### Calculated density of states near the Fermi level and degree of spin polarisation near the Fermi level of crystals of space group P2/m

For this screening we calculated the density of states near the Fermi level and degree of spin polarisation near the Fermi level of 16 crystals of space group P2/m using PBE as implemented in SIESTA 5.4.2, and the results are collected in the table. We took structures that had already been relaxed with PBEsol. One column, the mean atomic mass, is simply worked out from the formula rather than calculated.

| crystal | DOS within 0.2 eV of the Fermi level (states/eV per atom) | mean atomic mass (u) | degree of spin polarisation (%) |
|---|---|---|---|
| CoNi2Cu | 1.28 | 59.97 | 72.91 |
| CoNi2Pt | 1.28 | 92.85 | 71.29 |
| Co2Cu | 1.08 | 60.47 | 70.79 |
| FeNi3 | 1.06 | 57.98 | 70.53 |
| FeNi2Pt | 1.02 | 92.08 | 66.41 |
| CoCu | 0.83 | 61.24 | 60.51 |
| VPtTe4 | 0.60 | 126.07 | 48.81 |
| Fe5CoNi4 | 0.73 | 57.29 | 45.99 |
| Al2CoNi | 0.70 | 42.90 | 36.19 |
| NbVS4 | 0.56 | 45.35 | 26.37 |
| CoNi4Ru3 | 1.45 | 74.61 | 24.91 |
| CrMoSi2S2 | 0.62 | 44.71 | 9.45 |
| MnFe2Ni3 | 0.89 | 57.12 | 8.90 |
| CrMoGe2S2 | 0.58 | 59.55 | 8.23 |
| Li2FeCoO4 | 0.23 | 24.08 | 5.63 |
| FeOsBi2I2 | 0.66 | 152.97 | 4.30 |

There is a general tendency for a higher density of states near the Fermi level to come with a higher degree of spin polarisation near the Fermi level, with some exceptions. Compare VPtTe4 with MnFe2Ni3: the degree of spin polarisation near the Fermi level is higher for VPtTe4 (48.81 % against 8.90 %), while the density of states near the Fermi level is lower (0.60 states/eV per atom against 0.89 states/eV per atom). We also see an exception in FeNi2Pt compared with CoNi4Ru3. At 66.41 %, FeNi2Pt has a higher degree of spin polarisation near the Fermi level than CoNi4Ru3 (24.91 %), but a lower density of states near the Fermi level (1.02 states/eV per atom against 1.45 states/eV per atom). For the 3 entries that contain copper, the mean degree of spin polarisation near the Fermi level comes to 68.07 %, while the remaining crystals average 32.85 %.